We calculated elastic constant C33 and elastic constant C13 for 9 crystals of space group I4/mmm that contain oxygen with MACE-MPA-0, using MACE 0.3.16. The table gives the results. Mean atomic masses are taken from the formulas, not from the calculations.

```
crystal        C33 (GPa)  C13 (GPa)  mean atomic mass (u)
Lu2CuO4              285      58.27                  68.2
Ta2AlRuPb4O12        245     115.99                  75.5
Ba3Ga2O6             170      54.51                  58.9
Ag2HgO2              159      77.22                  89.7
Bi2SO2               152      48.79                  96.4
BaO2                 152      52.53                  56.4
Sb2SeO2              127      43.63                  70.9
Mg3Pb2As2O2           71      36.21                  74.4
Rb2K2Br2O             32       8.42                  60.7
```

Of the crystals listed, Lu2CuO4 has the highest elastic constant C33 (285 GPa) and Rb2K2Br2O the lowest elastic constant C33 (32 GPa). In most cases, the elastic constant C33 increases as the elastic constant C13 does. An exception: the elastic constant C13 of Ta2AlRuPb4O12 is higher than that of Lu2CuO4 (115.99 GPa against 58.27 GPa), whereas its elastic constant C33 is lower (245 GPa against 285 GPa).